**On the mean nearest-neighbour distance and formation energy of crystals of space group C2/c**

For 11 crystals of space group C2/c, the mean nearest-neighbour distance and formation energy were calculated with r2SCAN using VASP 6.6.1, and the results are gathered in the following table.

```
crystal   mean nearest-neighbour distance (Å)  formation energy (eV/atom)
CaSi2O5                                 1.733                     -3.1524
Hf4CN3                                  2.253                     -1.8377
Ta3WC4                                  2.196                     -0.4870
NiP2                                    2.193                     -0.4186
AuPt2                                   2.801                      0.0740
Pd3Ir                                   2.695                      0.0839
Sr2MnO3                                 2.158                     -2.6253
TaNb3N4                                 2.200                     -1.3366
Na3BSe3                                 2.383                     -0.9724
Ta2O5                                   1.896                     -3.1143
Ge3TeSe2                                2.772                     -0.0751
```

Looking across the table, the mean nearest-neighbour distance is mostly larger where the formation energy is higher, even if this does not hold for every pair of crystals. An exception can be seen in NiP2 compared with Hf4CN3, since NiP2 has a higher formation energy (-0.4186 eV/atom as opposed to -1.8377 eV/atom) but a smaller mean nearest-neighbour distance (2.193 Å as opposed to 2.253 Å).